**On the effective hole mass, effective electron mass and minimum direct gap of crystals that contain gallium**

The following table gives the calculated effective hole mass, effective electron mass and minimum direct gap of 8 crystals that contain gallium. The calculations were carried out with PBE in GPAW. Relaxation of the crystal structures had been carried out with PBEsol before the present calculations were made. No calculation enters the mean atomic mass, which is fixed by the formula of each crystal.

| crystal | hole mass (mₑ) | mean atomic mass (u) | electron mass (mₑ) | minimum direct gap (eV) |
|---|---|---|---|---|
| GaInBi2O6 (P-6m2) | 1.351 | 69.8 | 0.39 | 1.971 |
| AlGa4InAs2P4 (Cm) | 0.199 | 57.9 | 0.10 | 1.296 |
| Ga5As2P3 (Imm2) | 0.174 | 59.1 | 0.08 | 1.267 |
| GaB2Sb2As (Imm2) | 0.166 | 68.3 | 0.30 | 1.194 |
| Y2GaBN4 (P3m1) | 1.303 | 39.3 | 0.16 | 1.141 |
| Ga4SbAsP2 (I-4) | 0.158 | 67.2 | 0.07 | 0.810 |
| AlGaInAs3 (Cm) | 0.108 | 72.7 | 0.05 | 0.622 |
| AlGaCu2Se4 (I-4) | 0.215 | 67.5 | 0.08 | 0.546 |

As a rule, though not without exceptions, the crystals with the larger effective electron masses are also those with the larger minimum direct gaps. An exception is provided by GaB2Sb2As and AlGa4InAs2P4. The effective electron mass is larger for GaB2Sb2As, at 0.30 mₑ compared with 0.10 mₑ, yet the minimum direct gap of GaB2Sb2As is smaller, at 1.194 eV compared with 1.296 eV. Of the crystals listed, 3 contain aluminium. Their mean minimum direct gap is 0.821 eV, against 1.277 eV for the others.